# Computed bulk modulus, elastic constant C11 and elastic constant C44 of crystals of space group P-6m2

MACE-MPA-0 calculations with MACE were performed for 10 crystals of space group P-6m2, and the resulting bulk modulus, elastic constant C11 and elastic constant C44 are given in the table.

```
crystal     bulk modulus (GPa)  C11 (GPa)  C44 (GPa)
Sc2CuAgO4                123.9      192.6         12
MnFe7                    218.2      373.1         72
Ti3Fe3Sn2                 91.3      136.4         13
HfMo2N3                  325.6      494.2        149
BaSrZn2Ge2                43.0       91.6         23
TiMo3N4                  365.0      595.3        153
Li7Mg                     16.6       20.4          7
Al2Ni7Sn2                138.8      229.5         23
Cr3WN4                   279.7      459.9        120
Ga2AgAuO4                135.3      199.0         29
```

The bulk moduli and the elastic constants C11 place the crystals in precisely the same order. The upper end of the bulk modulus range is occupied by TiMo3N4 (365.0 GPa) and the lower end by Li7Mg (16.6 GPa).